Table of formation energies for crystals with the spinel structure that contain sulfur

I ran PBEsol calculations in CP2K for 8 crystals with the spinel structure that contain sulfur, and the table gives the formation energies that came out of them. The mean atomic mass is not a result of the calculations. It follows from the formula.

\begin{tabular}{lrr}
\hline
crystal & formation energy (eV/atom) & mean atomic mass (u) \\
\hline
In2HgS4 & -0.5423 & 79.8 \\
Fe2HgS4 & -0.3692 & 62.9 \\
Cr2HgS4 & -0.7043 & 61.8 \\
V2HgS4 & -0.7440 & 61.5 \\
Al2HgS4 & -0.9184 & 54.7 \\
FeNi2S4 & -0.5554 & 43.1 \\
CaTi2S4 & -1.5098 & 37.7 \\
LiTi2S4 & -1.4542 & 33.0 \\
\hline
\end{tabular}

I find the highest formation energy for Fe2HgS4, −0.3692 eV/atom, and the lowest for CaTi2S4, −1.5098 eV/atom. As a tendency, the formation energy and the mean atomic mass rise together in this table. The tendency does not hold for FeNi2S4 and V2HgS4. The formation energy of FeNi2S4 is −0.5554 eV/atom and that of V2HgS4 is −0.7440 eV/atom, but the mean atomic mass of FeNi2S4, 43.1 u, is lower than the 61.5 u of V2HgS4. If I take the 5 crystals that contain mercury, their formation energies average −0.6556 eV/atom. For the rest of the table the average is −1.1731 eV/atom.